A table of outward shift of the neighbours, maximum shift of a host atom and defect formation energy for silicon vacancies in crystals that contain germanium

Using PBEsol in GPAW, we calculated the outward shift of the neighbours, maximum shift of a host atom and defect formation energy of 13 silicon vacancies in crystals that contain germanium, and the results are listed below.

\begin{tabular}{lrrrrr}
\hline
crystal & crystal structure & defect & mean outward shift of neighbours (Å) & max. shift of a host atom (Å) & defect formation energy (eV) \\
\hline
Si3Ge3N8 & Pm & Si vacancy (site 1 of 3), cell of 27 atoms & 0.026 & 0.186 & 11.73 \\
Nb2Mo2Si5Ge3 & Amm2 & Si vacancy (next to 1 Ge, 3 Mo, 2 Nb and 4 Si), cell of 35 atoms & 0.014 & 0.107 & 3.38 \\
SiGe3 & R3m & Si vacancy, cell of 27 atoms & -0.359 & 0.568 & 2.65 \\
SiGe & zinc blende & Si vacancy, cell of 53 atoms & -0.215 & 0.215 & 2.15 \\
SiGeSn & P3m1 & Si vacancy (next to 4 Sn), cell of 23 atoms & -0.229 & 0.451 & 1.38 \\
Si8Ge7C & C2 & Si vacancy (site 3 of 4), cell of 31 atoms & 0.475 & 0.581 & 2.56 \\
Si4Ge5Sn & Imm2 & Si vacancy (site 3 of 4), cell of 29 atoms & -0.298 & 0.344 & 2.59 \\
SiGeO4 & P-42\_1m & Si vacancy, cell of 23 atoms & 0.097 & 0.132 & 14.39 \\
Si5Ge & I-4m2 & Si vacancy (site 1 of 3), cell of 29 atoms & -0.280 & 0.285 & 3.62 \\
Si4Ge3Sn & P3m1 & Si vacancy (next to 1 Si and 3 Sn), cell of 31 atoms & -0.321 & 0.424 & 1.09 \\
Si3Ge2C5 & R3m & Si vacancy (site 1 of 3), cell of 39 atoms & 0.172 & 0.175 & 5.94 \\
Si2Ge & I-4m2 & Si vacancy (next to 4 Ge), cell of 29 atoms & -0.349 & 0.382 & 2.76 \\
Si15Ge & Amm2 & Si vacancy (site 7 of 8), cell of 31 atoms & -0.222 & 0.271 & 3.28 \\
\hline
\end{tabular}

At the top end of the maximum shift of a host atom range sits the Si vacancy in Si8Ge7C with 0.581 Å, and at the bottom end sits the Si vacancy in Nb2Mo2Si5Ge3 with 0.107 Å. In most cases, the crystals with a larger maximum shift of a host atom show a lower defect formation energy. Counterexample: the Si vacancy in Si2Ge, maximum shift of a host atom 0.382 Å, defect formation energy 2.76 eV, against the Si vacancy in SiGe, maximum shift of a host atom 0.215 Å, defect formation energy 2.15 eV. The maximum shift of a host atom is larger for the Si vacancy in Si2Ge, the defect formation energy higher. Defects are treated as neutral, with energies taken relative to the pure elements as the source and sink of atoms.